**Bulk modulus and maximum zone-centre phonon frequency without LO shift of crystals of space group C2/m**

To get a feel for how such data can be read, we start from a table of 11 crystals of space group C2/m. Their bulk modulus and maximum zone-centre phonon frequency without LO shift were calculated with SevenNet-0 in SevenNet 0.13.0.

| crystal | bulk modulus (GPa) | max. phonon at Γ, no LO shift (cm⁻¹) |
|---|---|---|
| HfTa5C6 | 307.1 | 635.47 |
| CoW7 | 301.7 | 199.75 |
| Co3NiIr2 | 234.4 | 268.80 |
| NiCu2Pt | 193.5 | 251.72 |
| YSc2N3 | 192.8 | 654.18 |
| FeCo3 | 187.5 | 251.47 |
| Al5Co2Rh3 | 177.7 | 304.48 |
| Nb4SiCN2 | 167.2 | 575.54 |
| Fe2CoNi3Pd2 | 120.5 | 258.75 |
| SrZrC4 | 98.4 | 1669.15 |
| BaNi2GeAs | 59.7 | 246.68 |

The maximum zone-centre phonon frequency without LO shift and the bulk modulus do not seem to follow each other in any clear way for the crystals listed.